Data on band gaps for crystals that contain yttrium

Using Quantum ESPRESSO with PBEsol, we calculated the band gaps of 12 crystals that contain yttrium, and the results are collected in the table. Geometries come from an earlier relaxation with PBE. Values of mean atomic mass follow from the formula alone.

| crystal | structure | mean atomic mass (u) | band gap (eV) |
|---|---|---|---|
| YB6 | Pm-3m | 22.0 | 0.00 |
| YAl2N3 | Cmcm | 30.8 | 1.69 |
| YAlN2 | R3m | 36.0 | 1.72 |
| LiYZr2O6 | Amm2 | 37.4 | 3.42 |
| LaYNi2O6 | P4/mmm | 44.1 | 0.00 |
| YGa2N3 | Immm | 45.1 | 0.75 |
| YSi | CsCl type | 58.5 | 0.00 |
| YIn2N3 | Immm | 60.1 | 0.24 |
| La5YO9 | R3 | 61.8 | 3.86 |
| Y2AgGe2 | P4/mbm | 86.2 | 0.00 |
| YTl2AuCl6 | Fm-3m | 90.7 | 1.97 |
| YSb | rock salt | 105.3 | 0.00 |

Splitting the table, the 3 crystals that contain oxygen average 2.43 eV in band gap, while the others average 0.71 eV. Between band gap and mean atomic mass, the table shows no evident link.